# Calculated maximum zone-centre phonon frequency without LO shift, minimum direct gap and minimum optical phonon frequency for crystals that contain cadmium

The table lists the maximum zone-centre phonon frequency without LO shift, minimum direct gap and minimum optical phonon frequency of 6 crystals that contain cadmium, calculated with r2SCAN+rVV10 in VASP. The mean atomic mass was not calculated with the method above. It follows from the chemical formula.

| crystal | structure | mean atomic mass (u) | max. phonon at Γ, no LO shift (cm⁻¹) | minimum direct gap (eV) | min. optical phonon at Γ (cm⁻¹) |
|---|---|---|---|---|---|
| CdI2 | CdI2 type | 122.1 | 134.6 | 3.1 | 58 |
| CdPbO2 | P4mm | 87.9 | 491.8 | 1.9 | 111 |
| CdS | NiAs type | 72.2 | 277.6 | 1.3 | 63 |
| MgCdHgS3 | P3m1 | 72.2 | 358.6 | 1.1 | 26 |
| MgCdHgTe3 | P3m1 | 120.0 | 257.5 | 0.7 | 21 |
| MgCdHgSe3 | P3m1 | 95.7 | 286.7 | 0.6 | 20 |

Crystals with a higher minimum optical phonon frequency mostly have a larger minimum direct gap as well. The tendency does not hold for CdPbO2 and CdI2. Although the minimum optical phonon frequency of CdPbO2 is higher (111 cm⁻¹ against 58 cm⁻¹), its minimum direct gap is smaller (1.9 eV against 3.1 eV). For MgCdHgS3 1.1 eV, MgCdHgSe3 0.6 eV, MgCdHgTe3 0.7 eV, one element goes down its group from crystal to crystal, yet the minimum direct gap rises at some steps and falls at others.